Below are the distance to the site's neighbours, maximum gap near the Fermi level and change in volume per atom of 12 point defects in crystals that contain tin. These were computed, not measured. We used r2SCAN as run in VASP.

```
crystal      crystal structure                      defect  mean distance to neighbours (Å)  max. gap near the Fermi level (eV)  change in volume (%)
Ba2TiSnO6                Fm-3m                     16.7% P                           2.4276                               0.240                  13.4
YNbNi2Sn2                  R3m  Ba-doped, cell of 24 atoms                           3.1407                               0.268                   4.1
CdAg2SnSeS3                 Cm                    16.7% Cl                           2.7977                               0.344                   2.8
Ge3SnO8                   Cmmm   P-doped, cell of 24 atoms                           2.1026                               0.431                   7.7
MgGa2SnAs4               I-42m  Tl-doped, cell of 32 atoms                           2.6770                               0.629                   1.8
Mg4SiSnO8                F-43m                     6.25% P                           2.1096                               0.918                   6.0
Sn3N4                   P6_3/m  Al-doped, cell of 28 atoms                           1.8888                               0.978                  −2.2
Ge3Sn3N8                   P-6   C-doped, cell of 28 atoms                           2.0006                               1.024                   1.0
HfSn3O8                   Pmmm  Pd-doped, cell of 24 atoms                           2.0214                               1.245                  −1.5
Si7SnC8                  F-43m                    3.12% As                           2.2511                               1.446                   2.2
BaSnS2                  P2_1/c  La-doped, cell of 32 atoms                           2.9989                               1.570                  −1.9
HfZn2SnO6                   R3  Cd-doped, cell of 40 atoms                           2.1623                               3.230                   1.5
```

We saw a tendency in the table. Where the maximum gap near the Fermi level was larger, the change in volume per atom was mostly smaller. Cd-doped HfZn2SnO6 went against this. Its maximum gap near the Fermi level was larger than that of Al-doped Sn3N4 (3.230 eV against 0.978 eV). Yet its change in volume per atom was larger: 1.5 % against −2.2 %. The maximum gap near the Fermi level was largest for Cd-doped HfZn2SnO6 (3.230 eV) and smallest for Ba2TiSnO6 with 16.7% P (0.240 eV).